Summary of computed effective electron mass, effective hole mass and minimum direct gap for crystals of three elements

For 7 crystals of three elements, the effective electron mass, effective hole mass and minimum direct gap were calculated with PBE using CP2K. The results are given in the table below. All crystal structures had been relaxed with LDA before these calculations. The mean atomic mass in the table was obtained from the chemical formula and was not a result of the calculations.

\begin{tabular}{lrrrr}
\hline
crystal & mean atomic mass (u) & electron mass (mₑ) & hole mass (mₑ) & minimum direct gap (eV) \\
\hline
Li5Br2Cl3 (R-3m) & 30.1 & 0.44 & 0.84 & 5.441 \\
LaScO3 (P3m1) & 46.4 & 0.98 & 1.98 & 3.889 \\
TiRuO3 (R3c) & 39.4 & 0.94 & 0.51 & 0.302 \\
SnSiO4 (I4\_1md) & 35.1 & 0.28 & 1.43 & 2.511 \\
AlInO3 (P6\_3/mmc) & 38.0 & 0.28 & 1.45 & 2.866 \\
Ti3SnO8 (C2/m) & 32.5 & 0.73 & 2.35 & 1.755 \\
La3ScO6 (Cm) & 55.8 & 2.23 & 2.06 & 3.709 \\
\hline
\end{tabular}

Within this table, the effective electron mass could not be predicted from the minimum direct gap. Among these crystals, the minimum direct gap reached its maximum of 5.441 eV for Li5Br2Cl3 and its minimum of 0.302 eV for TiRuO3.